The following table holds calculated band gap and effective electron mass for 12 crystals that contain germanium. The calculations used PBEsol and were run in GPAW. The crystal structures had been relaxed beforehand with r2SCAN. Unlike the other columns, the mean atomic mass is taken from the formula, not from the calculations.

```
crystal,structure,mean atomic mass (u),band gap (eV),electron mass (mₑ)
ZnGeAsP,P-4,60.98,0.76,0.06
Cd2GeSn2O8,C2/m,50.99,0.71,0.19
NaAg3Ge2S6,P1,57.02,0.87,0.19
Zn2GeSn2O8,C2/m,43.75,1.10,0.20
SiGeSn2O8,Immm,38.84,1.27,0.22
NaAgGeS3,P2_1,49.95,1.36,0.26
Mg2GeSn2O8,C2/m,37.43,1.62,0.28
ZrGe2SnO6,Fm-3m,45.12,1.56,0.30
SiGeO4,P2_1/c,27.45,2.89,0.36
GeO2,P6_222,34.88,3.22,0.56
ZrGeO4,P4/nbm,37.98,3.37,1.05
Si3GeO8,P3,23.74,5.06,1.36
```

The largest effective electron mass in the table belongs to Si3GeO8, the smallest effective electron mass to ZnGeAsP. The effective electron mass and the band gap mostly rise together: crystals with a larger effective electron mass usually show a larger band gap. The tendency does not hold for Cd2GeSn2O8 and ZnGeAsP. Although Cd2GeSn2O8 has a larger effective electron mass (0.19 mₑ, compared with 0.06 mₑ), its band gap is smaller: 0.71 eV against 0.76 eV.